The table below lists the calculated substitution energy and density of states near the Fermi level of 6 point defects in crystals that contain copper. All values were obtained with PBE+D3(BJ) in VASP 6.6.1.

```
crystal     crystal structure                      defect  substitution energy (eV)  DOS within 0.4 eV of the Fermi level (states/eV per atom)
Cu2TeSe                  Pmm2  Ag-doped, cell of 32 atoms                      0.33                                                       0.44
Sc2CuSeS3               P-6m2  As-doped, cell of 28 atoms                      1.82                                                       0.40
Al2Cu                  I4/mmm  Pt-doped, cell of 27 atoms                     -1.72                                                       0.35
GaCuSb2Te5               P3m1  Bi-doped, cell of 36 atoms                      0.32                                                       0.38
CuIBr                   P-4m2  Te-doped, cell of 24 atoms                      1.07                                                       0.90
CuSnO2                   P4mm  Al-doped, cell of 32 atoms                     -4.43                                                       0.29
```

A higher density of states near the Fermi level usually goes along with a higher substitution energy, although the pattern is not strict. The tendency does not hold everywhere. For Ag-doped Cu2TeSe, the density of states near the Fermi level is 0.44 states/eV per atom, above the 0.40 states/eV per atom of As-doped Sc2CuSeS3, but the substitution energy of Ag-doped Cu2TeSe, 0.33 eV, is lower than that of As-doped Sc2CuSeS3, 1.82 eV. The spread in density of states near the Fermi level is bounded by Al-doped CuSnO2, at 0.29 states/eV per atom, and Te-doped CuIBr, at 0.90 states/eV per atom. Each defect is neutral, and its energy is calculated for atoms exchanged with the pure elements.